This section reports band gaps of 12 crystals that contain oxygen, computed with HSEsol in the unnamed plane-wave code. Structures were taken from a prior relaxation with PBEsol. The mean atomic mass requires no calculation beyond the formula of each crystal.

```
crystal,structure,mean atomic mass (u),band gap (eV)
SnPbO3,cubic perovskite,74.78,3.062
ZrSn2Pb3O9,Cm,72.95,4.130
TiSnPb2O6,P4mm,67.70,3.436
La2ScInO6,P2_1/c,53.36,5.890
SnO2,P3_221,50.24,3.304
LaY2GaO6,P3m1,48.24,3.314
TaNb2VO8,Cmm2,45.47,0.000
Sr2TiSnO6,I4/m,43.78,4.678
AlInCu2O4,P-3m1,41.61,2.017
K2CrO4,Cmcm,27.74,4.543
Si4GeSnO12,C222,27.54,5.431
Li2O,Pn-3m,9.96,4.110
```

Sorting the crystals by mean atomic mass gives no systematic ordering of the band gap. At the upper end of the band gap range is La2ScInO6 with 5.890 eV. At the lower end is TaNb2VO8 with 0.000 eV.